Data: band gaps of crystals that contain sulfur

Calculated band gaps of 13 crystals that contain sulfur are given below. Method: RPBE. Program: Quantum ESPRESSO. The crystal structures were relaxed beforehand with PBE+D3(BJ). The column of mean atomic mass follows directly from each formula.

| crystal | structure | mean atomic mass (u) | band gap (eV) |
|---|---|---|---|
| HfTeS2 | P2_1/m | 92.55 | 0.00 |
| NbWSe2S2 | P-6m2 | 83.13 | 0.00 |
| TaWS4 | P-3m1 | 82.17 | 0.00 |
| MoSeS | P-6m2 | 68.99 | 0.44 |
| WMoS4 | P-3m1 | 68.01 | 0.82 |
| ZrPbS2F2 | P4mm | 66.76 | 1.61 |
| VSnSe2S2 | P3m1 | 65.29 | 0.00 |
| GaInS2 | P-6m2 | 62.17 | 1.15 |
| SnS2 | P6_3/mmc | 60.94 | 0.00 |
| SnS2 | I4/m | 60.94 | 0.21 |
| MoS2 | R3m | 53.36 | 0.80 |
| ZrS2 | CdI2 type | 51.78 | 0.71 |
| VSnS4 | P-3m1 | 49.65 | 0.00 |

- For WMoS4 and ZrPbS2F2, mean atomic mass is almost the same (68.01 u, 66.76 u), while band gap is clearly not (0.82 eV, 1.61 eV).
- For these crystals, mean atomic mass and band gap are not related in any evident way.
- The 4 crystals that contain tin have a mean band gap of 0.05 eV, the others one of 0.61 eV.

Band gaps calculated with RPBE are usually smaller than measured ones.